Calculated degree of spin polarisation near the Fermi level, net spin moment per atom and Fermi velocity of crystals of three elements

All entries in the table below, the degree of spin polarisation near the Fermi level, net spin moment per atom and Fermi velocity of 9 crystals of three elements, are results of calculations with PW91 performed in VASP. The crystal structures had been relaxed beforehand with PBEsol.

| crystal | degree of spin polarisation (%) | net moment per atom (μB) | mean Fermi velocity (×10⁵ m/s) |
|---|---|---|---|
| FeCoNi2 (Cmmm) | 60 | 1.4 | 2.959 |
| Fe2CoRh (P4/mmm) | 66 | 2.1 | 2.779 |
| LiMnPd2 (Heusler) | 9 | 1.1 | 6.164 |
| CoCuAg (P3m1) | 63 | 0.5 | 3.712 |
| NbMnAs2 (P-3m1) | 20 | 0.5 | 2.888 |
| FeCuSe2 (R-3m) | 28 | 0.6 | 3.452 |
| ScTiCu2 (Pmm2) | 22 | 0.1 | 1.989 |
| In2CoCu (P-6m2) | 27 | 0.2 | 3.300 |
| TaMnB2 (Amm2) | 34 | 0.4 | 3.040 |

In this set, no crystal exceeds LiMnPd2 in Fermi velocity (6.164 ×10⁵ m/s), and none falls below ScTiCu2 (1.989 ×10⁵ m/s). No clear connection between the degree of spin polarisation near the Fermi level and the Fermi velocity emerges from these data. If we separate out the 3 crystals that contain manganese, their mean Fermi velocity comes to 4.031 ×10⁵ m/s, while the rest average 3.032 ×10⁵ m/s.